## Table of crystals of the CsCl type with volume per atom and density

We calculate volume per atom and density for 12 crystals of the CsCl type with RPBE, running the unnamed code, and list the results below. The column of mean atomic mass comes from the chemical formula alone.

\begin{tabular}{lrrr}
\hline
crystal & volume per atom (Å³) & mean atomic mass (u) & density (g/cm³) \\
\hline
AlRu & 13.79 & 64 & 7.7 \\
PbSe & 28.14 & 143 & 8.4 \\
LiHg & 20.03 & 104 & 8.6 \\
LiAg & 16.96 & 57 & 5.6 \\
TiCo & 13.66 & 53 & 6.5 \\
HfPd & 18.93 & 142 & 12.5 \\
TiAl & 16.58 & 37 & 3.7 \\
BeNi & 9.14 & 34 & 6.2 \\
YRh & 20.81 & 96 & 7.7 \\
AlFe & 12.09 & 41 & 5.7 \\
TiNi & 13.99 & 53 & 6.3 \\
HfCo & 16.44 & 119 & 12.0 \\
\hline
\end{tabular}

We see a general tendency for a higher mean atomic mass to go with a larger volume per atom. Not every pair follows the pattern. For AlRu and TiAl, the mean atomic masses are 64 u and 37 u, so AlRu has the higher mean atomic mass, yet the volumes per atom are 13.79 Å³ and 16.58 Å³, and the volume per atom of AlRu is the smaller one. Likewise, the comparison of HfPd with YRh runs against the tendency. HfPd has the higher mean atomic mass, 142 u compared with 96 u, but its volume per atom of 18.93 Å³ is smaller than the 20.81 Å³ we compute for YRh. PbSe matches HfPd closely in mean atomic mass (143 u against 142 u) but not in volume per atom, where it has 28.14 Å³ against 18.93 Å³.

Volumes from RPBE usually come out slightly larger than measured ones, which makes the densities slightly too low.